**Results for crystals of space group Cm that contain germanium: band gap and mean nearest-neighbour distance**

We calculated the band gap and mean nearest-neighbour distance of 15 crystals of space group Cm that contain germanium with r2SCAN+rVV10, using the unnamed plane-wave code, and collected the results in this table. No calculation is needed for the mean atomic mass, since the formula fixes it.

| crystal | mean atomic mass (u) | band gap (eV) | mean nearest-neighbour distance (Å) |
|---|---|---|---|
| Ge2Sb2Te4Se | 109 | 0.00 | 2.77 |
| Sc2Ge2Te4Se | 92 | 0.68 | 2.75 |
| GeSnPb6Se8 | 129 | 0.33 | 2.70 |
| Ti4SiGe3 | 55 | 0.00 | 2.57 |
| Ge7SnSe8 | 79 | 1.01 | 2.56 |
| Ge7SnTe4 | 95 | 0.00 | 2.53 |
| Pd2Pt2SiGe | 117 | 0.00 | 2.45 |
| Ge7SnS8 | 55 | 1.29 | 2.43 |
| Ni2Pt2SiGe | 101 | 0.00 | 2.36 |
| Co4SiGe3 | 60 | 0.00 | 2.34 |
| Co7PtSiGe7 | 72 | 0.00 | 2.32 |
| Pd2SiGeS6 | 51 | 1.35 | 2.21 |
| Y2SiGeO7 | 36 | 5.08 | 1.78 |
| Sc2SiGeO7 | 28 | 5.07 | 1.74 |
| SiGeN2O | 29 | 4.36 | 1.70 |

In most cases, the crystals with a larger band gap show a lower mean atomic mass. Sc2Ge2Te4Se and Ti4SiGe3 go against the trend. With 0.68 eV against 0.00 eV, Sc2Ge2Te4Se has the larger band gap, yet its mean atomic mass of 92 u is higher than the 55 u of Ti4SiGe3.